### Calculated mean nearest-neighbour distance and band gap of sheets that contain indium

For 16 sheets that contain indium, the mean nearest-neighbour distance and band gap were calculated with PBEsol using Quantum ESPRESSO and are given below.

| crystal | mean nearest-neighbour distance (Å) | band gap (eV) |
|---|---|---|
| In2SeS | 2.577 | 1.748 |
| In2O | 2.405 | 0.000 |
| GaIn2S3 | 2.422 | 1.928 |
| InP | 2.659 | 0.000 |
| In2PBr | 2.646 | 0.181 |
| InSbTe2S | 2.833 | 0.454 |
| AlInO3 | 1.965 | 0.747 |
| Zn2In2O5 | 2.122 | 1.436 |
| In4Te2SeS | 2.688 | 0.957 |
| In4BrCl3 | 2.838 | 2.417 |
| GaIn3Te4 | 2.717 | 1.453 |
| In2Te3 | 2.796 | 0.640 |
| In2PbTe4 | 2.993 | 0.000 |
| In8Te4SeS3 | 2.682 | 0.884 |
| In2GeTe4 | 2.886 | 0.000 |
| GaIn2Se3 | 2.549 | 1.636 |

The mean nearest-neighbour distance varies without a discernible dependence on the band gap. The 3 crystals that contain gallium have a mean band gap of 1.672 eV, the others one of 0.728 eV.